Results for films with (0001) faces: density of states near the Fermi level, work function and maximum atomic spin moment

The table lists 15 films with (0001) faces with their density of states near the Fermi level, work function and maximum atomic spin moment. All values were calculated with LDA in SIESTA. The crystal structures were relaxed beforehand with another method, PBEsol.

| crystal | crystal structure | film | DOS within 0.2 eV of the Fermi level (states/eV per atom) | work function (eV) | max. spin moment of an atom (μB) |
|---|---|---|---|---|---|
| NiPtIr(0001) | – | 13 Å, Ir at the surface | 1.746 | 5.803 | 0.7 |
| Co3Rh2(0001) | – | 10 Å, Rh at the surface | 1.514 | 5.557 | 1.6 |
| CoNi3(0001) | P6_3/mmc | 6.0 Å | 1.538 | 5.322 | 1.8 |
| Fe2Co3(0001) | – | 10 Å, Fe at the surface | 1.226 | 5.158 | 2.3 |
| Mn3Sn(0001) | P6_3/mmc | 8.5 Å | 1.440 | 4.581 | 2.6 |
| NiAgAu(0001) | – | 14 Å, Ni at the surface | 1.314 | 4.692 | 0.5 |
| NiPt2(0001) | – | 13 Å, Pt at the surface | 1.645 | 5.871 | 0.9 |
| VGe2(0001) | P6_222 | 10.9 Å | 0.822 | 4.367 | 1.2 |
| Fe2O3(0001) | R-3c | 6.6 Å | 0.845 | 4.512 | 3.4 |
| Co(0001) | – | 10 Å, Co at the surface | 1.002 | 5.173 | 1.6 |
| Fe2Ni(0001) | CdI2 type | 12.1 Å | 1.282 | 3.862 | 3.0 |
| Co3Ir2(0001) | – | 10 Å, Ir at the surface | 1.326 | 5.697 | 1.5 |
| NiPtRh(0001) | – | 13 Å, Rh at the surface | 1.578 | 5.426 | 0.9 |
| CoRu(0001) | – | 9 Å, Co at the surface | 1.367 | 4.703 | 1.5 |
| NiPdPt(0001) | – | 13 Å, Pd at the surface | 1.723 | 5.446 | 0.9 |

Crystals with a higher density of states near the Fermi level mostly have a larger work function as well. CoNi3(0001) and Co3Ir2(0001) go against this. CoNi3(0001) has a higher density of states near the Fermi level (1.538 states/eV per atom against 1.326 states/eV per atom), yet its work function is smaller (5.322 eV against 5.697 eV).

The mean density of states near the Fermi level is 1.673 states/eV per atom for the 4 crystals that contain platinum, and 1.243 states/eV per atom for the others. NiAgAu(0001) and Co3Ir2(0001) are close in density of states near the Fermi level, at 1.314 states/eV per atom and 1.326 states/eV per atom. In work function they are far apart, at 4.692 eV and 5.697 eV.